Calculated ionisation energy, minimum direct gap and electron affinity are given below for 13 films that contain bismuth. All values were obtained with HSE06@PBE using GPAW 26.7.0. The crystal structures were relaxed beforehand with PBEsol.

| crystal | crystal structure | film | ionisation energy (eV) | minimum direct gap (eV) | electron affinity (eV) |
|---|---|---|---|---|---|
| NaBiSeS(11-20) | R3m | 8.2 Å | 5.207 | 2.472 | 2.9 |
| CaMg2Bi2(11-20) | P-3m1 | 9.5 Å | 4.297 | 1.101 | 3.2 |
| KBiS2(11-20) | R-3m | 6.1 Å | 4.599 | 1.356 | 3.2 |
| InBiS3(010) | P2_1/m | 3.9 Å | 6.466 | 3.098 | 3.5 |
| AlBBiAs(11-20) | R3m | 3.9 Å | 5.260 | 1.902 | 3.5 |
| Bi2Se3(010) | Pnma | 6.2 Å | 5.333 | 1.862 | 3.6 |
| Al2Ga4BiSbP4(11-20) | – | 8 Å, Bi at the surface | 5.128 | 1.829 | 3.7 |
| CdBiS2Cl(001) | Pnma | 18.8 Å | 5.609 | 1.862 | 3.8 |
| Ge2BiSbTe5(010) | Cm | 12.1 Å | 4.844 | 1.032 | 3.8 |
| LaBiSe2O(101) | P4/nmm | 7.9 Å | 4.814 | 0.830 | 4.0 |
| CsBiHF5(11-20) | – | 8 Å, H at the surface | 9.585 | 5.524 | 4.1 |
| SrBiSbO6(11-20) | P312 | 5.4 Å | 7.917 | 2.973 | 4.9 |
| CsBiClF5(11-20) | – | 8 Å, Cl at the surface | 9.555 | 3.825 | 5.7 |

CsBiHF5(11-20) has the largest minimum direct gap in the table, at 5.524 eV, while LaBiSe2O(101) has the smallest, at 0.830 eV. Where the minimum direct gap is larger, the ionisation energy is usually higher too, although the relation is not strict. NaBiSeS(11-20) does not follow this pattern: its minimum direct gap is larger than that of CdBiS2Cl(001) (2.472 eV against 1.862 eV), yet its ionisation energy is lower (5.207 eV against 5.609 eV).